The density and elastic constant C33 of crystals of space group P4/mmm from calculation

The table lists the density and elastic constant C33 of 11 crystals of space group P4/mmm. All values were calculated with PBE+D3 in CP2K 2026.2.

```
crystal,density (g/cm³),C33 (GPa)
Cs2IBr,4.15,23.8
Rb2IBr,3.79,29.2
K4HI3,2.75,31.7
BaLi4Se2I2,3.60,32.5
Li4PbSe2I2,4.36,35.9
K2IBr,3.19,36.0
CaLi4Se2I2,3.40,36.7
LiAgBrCl,4.49,62.9
NaLaPI,4.51,89.3
GaAlAs2,5.44,153.2
GaAlN2,5.74,389.0
```

Crystals with a higher density mostly have a higher elastic constant C33 as well. An exception appears with Cs2IBr and K2IBr. With 4.15 g/cm³, Cs2IBr has the higher density, while K2IBr has 3.19 g/cm³. The elastic constant C33 of Cs2IBr, 23.8 GPa, is lower than the 36.0 GPa of K2IBr. The series K2IBr 3.19 g/cm³, Rb2IBr 3.79 g/cm³, Cs2IBr 4.15 g/cm³ differs in one element only. That element moves down its group, and the density grows with each step.